### Densities of states near the Fermi level for a set of crystals of space group Amm2

The table lists the densities of states near the Fermi level of 10 crystals of space group Amm2, calculated with r2SCAN in VASP. All structures had first been relaxed, using PBE. Mean atomic masses are taken from the formulas, not from the calculations.

<table>
<tr><th>crystal</th><th>mean atomic mass (u)</th><th>DOS within 0.2 eV of the Fermi level (states/eV per atom)</th></tr>
<tr><td>Nb2Co3Mo3</td><td>81.31</td><td>1.2</td></tr>
<tr><td>TiNbAl4</td><td>41.45</td><td>0.6</td></tr>
<tr><td>Ta2WMo3</td><td>138.93</td><td>0.5</td></tr>
<tr><td>LaNiC2</td><td>55.41</td><td>0.5</td></tr>
<tr><td>Cu3SeC</td><td>56.32</td><td>0.4</td></tr>
<tr><td>CoPtB2</td><td>68.91</td><td>0.4</td></tr>
<tr><td>Au2PbSbP</td><td>150.77</td><td>0.4</td></tr>
<tr><td>CoAgB2</td><td>47.11</td><td>0.4</td></tr>
<tr><td>Pd2Pt4Ge3</td><td>134.56</td><td>0.3</td></tr>
<tr><td>Nb3Mo2CN4</td><td>53.87</td><td>0.2</td></tr>
</table>

Here the mean atomic mass says little about the density of states near the Fermi level. The highest density of states near the Fermi level in the table belongs to Nb2Co3Mo3, 1.2 states/eV per atom, the lowest to Nb3Mo2CN4, 0.2 states/eV per atom.